**Crystals of space group Cm: density, mean nearest-neighbour distance and band gap**

Below you will find 16 crystals of space group Cm. Their density, mean nearest-neighbour distance and band gap were computed with LDA in CP2K 2026.2. The mean atomic mass in the table is not a calculated result. It follows directly from the formula.

| crystal | mean atomic mass (u) | density (g/cm³) | mean nearest-neighbour distance (Å) | band gap (eV) |
|---|---|---|---|---|
| Al3BN4 | 18 | 3.398 | 1.717 | 4.213 |
| ScAl3N4 | 23 | 3.425 | 1.894 | 3.875 |
| AlGaIn2N4 | 48 | 6.175 | 1.963 | 0.948 |
| Si10GeC | 30 | 2.838 | 2.145 | 0.251 |
| AlGaBAs3 | 55 | 4.679 | 2.184 | 0.000 |
| Al4Ga4P7N | 39 | 3.449 | 2.235 | 0.236 |
| Al6GaInAs2P6 | 43 | 3.356 | 2.366 | 1.311 |
| Al2Ga5InAs8 | 70 | 5.071 | 2.440 | 0.594 |
| Mg7HgSe2S6 | 45 | 3.179 | 2.461 | 1.750 |
| Ga5In3As8 | 81 | 5.551 | 2.466 | 0.000 |
| MnCdPI | 81 | 5.740 | 2.476 | 0.000 |
| Hg4Se3S | 134 | 8.154 | 2.582 | 0.000 |
| Cd4TeSe3 | 102 | 5.831 | 2.639 | 0.224 |
| In5BiSb4 | 127 | 6.142 | 2.803 | 0.000 |
| In3BiTe5Se | 127 | 7.202 | 2.908 | 0.000 |
| InBi2SbTe6 | 142 | 7.426 | 3.021 | 0.000 |

The 4 crystals that contain nitrogen have a mean band gap of 2.318 eV. For the others the mean is 0.344 eV. Crystals with a higher mean atomic mass tend to have a smaller band gap, though not in every case.

The tendency does not hold for Cd4TeSe3 and AlGaBAs3. The mean atomic mass of Cd4TeSe3 is 102 u and that of AlGaBAs3 is 55 u, but the band gap of Cd4TeSe3 (0.224 eV) is larger than that of AlGaBAs3 (0.000 eV). A further counterexample: AlGaIn2N4 has a higher mean atomic mass than Al4Ga4P7N (48 u and 39 u), yet the band gap of AlGaIn2N4 is larger, at 0.948 eV against 0.236 eV for Al4Ga4P7N.